Calculations with revPBE in SIESTA 5.4.2 gave the density and mean nearest-neighbour distance of 8 crystals of space group P4mm. These values are collected in the table. The mean atomic mass was worked out from the formula. The calculations did not produce it.

```
crystal     density (g/cm³)  mean atomic mass (u)  mean nearest-neighbour distance (Å)
Zr2ZnPt                 9.6                   111                               2.8356
Ti2ZnPt                 9.2                    89                               2.7207
SrTiO3                  4.9                    37                               2.0813
TiZn2Ni2Au              9.7                    82                               2.5874
Hf2ZnPt                13.8                   154                               2.8156
Ba2SrTi3O9              5.4                    43                               2.0876
WMoO6                   5.3                    47                               1.8221
BaTiO3                  5.7                    47                               2.0965
```

In mean nearest-neighbour distance, Zr2ZnPt leads the table with 2.8356 Å. WMoO6 comes last with 1.8221 Å. Where the mean atomic mass is higher, the mean nearest-neighbour distance is mostly larger too. Check WMoO6 and Ba2SrTi3O9 for yourself. WMoO6 has the higher mean atomic mass (47 u, against 43 u for Ba2SrTi3O9), yet its mean nearest-neighbour distance (1.8221 Å) is smaller than that of Ba2SrTi3O9 (2.0876 Å). One element moves down a group in the series Ti2ZnPt 2.7207 Å, Zr2ZnPt 2.8356 Å, Hf2ZnPt 2.8156 Å. The mean nearest-neighbour distance neither rises nor falls all the way.